### Computed Fermi velocity, density and mean nearest-neighbour distance across crystals that contain nickel

Runs with MS2 in GPAW give the Fermi velocity, density and mean nearest-neighbour distance of 12 crystals that contain nickel shown below. The calculations do not produce the mean atomic mass. The formula determines it.

```
crystal   structure  mean Fermi velocity (×10⁵ m/s)  mean atomic mass (u)  density (g/cm³)  mean nearest-neighbour distance (Å)
TiNi2Sn     Heusler                           3.563                 70.99            8.553                               2.6161
ZnNiCu2      P4/mmm                           6.469                 62.79            9.178                               2.4995
Ni3Ge    Cu3Au type                           1.757                 62.18            9.480                               2.4881
NiSi2      fluorite                           6.311                 38.29            4.834                               2.3400
LuNi2Sn     Heusler                           3.975                102.77           10.964                               2.7243
MnNi3    Cu3Au type                           3.923                 57.75            8.712                               2.4970
HfNi2Sn     Heusler                           4.266                103.65           11.605                               2.6807
NiCu         P4/mmm                           3.409                 61.12            9.442                               2.4559
Ni3Si    Cu3Au type                           1.798                 51.04            8.191                               2.4459
Al2NiRu     Heusler                           4.121                 53.43            7.087                               2.5335
ScNi2Sn     Heusler                           3.934                 70.26            7.893                               2.6779
LiAl2Ni     Heusler                           9.405                 29.90            3.971                               2.5324
```

At the top in mean nearest-neighbour distance stands LuNi2Sn with 2.7243 Å, at the bottom NiSi2 with 2.3400 Å. A higher mean atomic mass mostly goes with a larger mean nearest-neighbour distance. Compare NiCu with LiAl2Ni: the mean atomic mass of NiCu is higher at 61.12 u (against 29.90 u), but its mean nearest-neighbour distance of 2.4559 Å is smaller than the 2.5324 Å of LiAl2Ni. Compare also Ni3Ge with Al2NiRu: the higher mean atomic mass belongs to Ni3Ge at 62.18 u, against 53.43 u for Al2NiRu, yet Ni3Ge has the smaller mean nearest-neighbour distance, 2.4881 Å against 2.5335 Å.